Listed below are 11 films with (100) faces with their band gap and ionisation energy, calculated in VASP at the r2SCAN level. The crystal structures were relaxed beforehand with PBE.

| crystal | crystal structure | film | band gap (eV) | ionisation energy (eV) |
|---|---|---|---|---|
| Cs2SnCl6(100) | Fm-3m | 3.8 Å | 3.4 | 7.29 |
| AlGaO3(100) | – | 12 Å, Al at the surface | 3.6 | 7.17 |
| CsClO3(100) | Pmn2_1 | 13.1 Å | 5.8 | 6.57 |
| Al4GaP5(100) | I-4m2 | 5.8 Å | 0.7 | 5.78 |
| Al2SeS(100) | Pmn2_1 | 11.2 Å | 1.5 | 5.49 |
| Ga3As2N(100) | Imm2 | 7.6 Å | 1.5 | 5.46 |
| In5As4P(100) | I-4m2 | 4.3 Å | 1.8 | 5.37 |
| AlIn2As3(100) | I-4m2 | 8.5 Å | 1.3 | 5.26 |
| ZrO2(100) | P4_2/nmc | 5.4 Å | 3.1 | 5.20 |
| Pd2TeSe3(100) | P2_1 | 12.1 Å | 0.6 | 4.98 |
| CuBiSeO(100) | P4/nmm | 7.9 Å | 0.7 | 4.40 |

Of all entries, Cs2SnCl6(100) has the highest ionisation energy (7.29 eV) and CuBiSeO(100) the lowest ionisation energy (4.40 eV). Across the table, the band gap mostly increases with the ionisation energy. Compared with ZrO2(100), Al4GaP5(100) has a higher ionisation energy (5.78 eV against 5.20 eV) but a band gap that is smaller (0.7 eV against 3.1 eV). This pair runs against the tendency. The 3 crystals that contain selenium have a mean ionisation energy of 4.96 eV, the others a mean of 6.01 eV.